Films with (100) faces: calculated ionisation energy and electron affinity

The ionisation energy and electron affinity of 9 films with (100) faces are tabulated below. I obtained them from calculations with optB86b-vdW, carried out in VASP 6.6.1. Before these calculations, all structures had been relaxed with PBEsol.

```
crystal	crystal structure	film	ionisation energy (eV)	electron affinity (eV)
ZnCd4Se2S3(100)	Imm2	4.1 Å	6.0	3.94
Si2Ge3Sn(100)	I-4m2	8.1 Å, H-capped	4.5	3.64
HfO2(100)	Pca2_1	5.2 Å	7.6	3.50
Al6AsP4N(100)	–	8 Å, N at the surface	5.4	4.08
Pb5TeSe4(100)	C2/m	18.9 Å	4.6	4.12
TiO2(100)	P4_2/mnm	6.9 Å	8.0	5.83
SiC(100)	Ama2	8.6 Å	5.2	5.13
NaN3(100)	C2/m	11.8 Å	5.7	1.60
LaCoSi(100)	P4/nmm	4.0 Å	3.2	3.09
```

The electron affinity ranges from 1.60 eV for NaN3(100) to 5.83 eV for TiO2(100). Knowing the electron affinity of a crystal in this set tells me little about its ionisation energy.